## Films that contain aluminium: maximum atomic spin moment and density of states near the Fermi level

Here we look at 8 films that contain aluminium. For each one, the table gives the maximum atomic spin moment and density of states near the Fermi level, calculated with PBEsol using VASP. The crystal structures themselves come from an earlier relaxation with PBE, a separate method.

```
crystal        crystal structure                     film  max. spin moment of an atom (μB)  DOS within 0.2 eV of the Fermi level (states/eV per atom)
Mn2Al5(100)               P4/mbm                    4.4 Å                               2.7                                                        0.8
CeAl2Ga2(100)             I4/mmm                    4.2 Å                               0.9                                                        1.8
MnAl2Ni(110)              P4/mmm                    4.0 Å                               3.1                                                        0.8
MnAlNiPd(110)               P4mm                    8.3 Å                               3.9                                                        0.5
VAl3(100)                 I4/mmm                    7.5 Å                               1.0                                                        0.6
V3Al2Fe5(110)                  –  10 Å, Al at the surface                               1.0                                                        0.6
Ti2AlHg(110)                   –   8 Å, Hg at the surface                               0.2                                                        1.2
MnAl2Cu(110)              P4/mmm                    6.0 Å                               3.1                                                        0.5
```

There is a tendency here: a larger maximum atomic spin moment usually goes along with a lower density of states near the Fermi level. MnAl2Ni(110) and VAl3(100) go against this. With 3.1 μB, MnAl2Ni(110) has the larger maximum atomic spin moment (for VAl3(100) it is 1.0 μB), but the density of states near the Fermi level of MnAl2Ni(110), 0.8 states/eV per atom, is higher than that of VAl3(100), 0.6 states/eV per atom. If you take only the 4 crystals that contain manganese, their maximum atomic spin moment averages 3.2 μB, compared with 0.8 μB for the rest.